Listed are 18 crystals that contain oxygen and their band gaps. The calculations used LDA+U and were carried out in VASP. The crystal structures were relaxed beforehand with PBE. Unlike the other columns, the mean atomic mass needs no calculation. The formula fixes it. These results say nothing about whether each crystal can actually be made. Some are known only from calculations.

```
crystal,band gap (eV),mean atomic mass (u)
VO2 (I4/m),0.00,27.6
Sr2TiPbO6 (Amm2),0.87,52.6
CdCuPb2O4 (P4/mmm),0.00,81.8
Ba2ZrTiO6 (P4/mmm),2.45,51.0
Sc2AlRuO6 (I4/m),0.00,31.4
LiFePO4 (R-3),0.00,22.5
La2AlFeO6 (P4/mmm),0.00,45.7
VO2 (fluorite),0.00,27.6
Sr2ZrTiO6 (P4/mmm),2.61,41.0
Ca2ZrTiO6 (P4/mmm),2.66,31.5
Si3GeO8 (C2/m),3.53,23.7
Nd2Hf2O7 (Fd-3m),3.64,68.9
BaSrCrBiO6 (F-43m),0.00,58.2
La2FeCoO6 (P4/mmm),0.00,48.9
MgTi2CoO6 (R3),2.60,27.5
VAsO4 (Cmcm),1.33,31.6
Al2O3 (R-3c),5.81,20.4
Ba3SrO4 (Pm-3m),1.97,70.5
```

Sorted by band gap, the crystals show no orderly pattern in their mean atomic masses. The 3 crystals that contain iron have a mean band gap of 0.00 eV. For the others, the mean is 1.83 eV. One element is exchanged down its group, and the band gap goes down with each exchange: Ca2ZrTiO6 2.66 eV, Sr2ZrTiO6 2.61 eV, Ba2ZrTiO6 2.45 eV.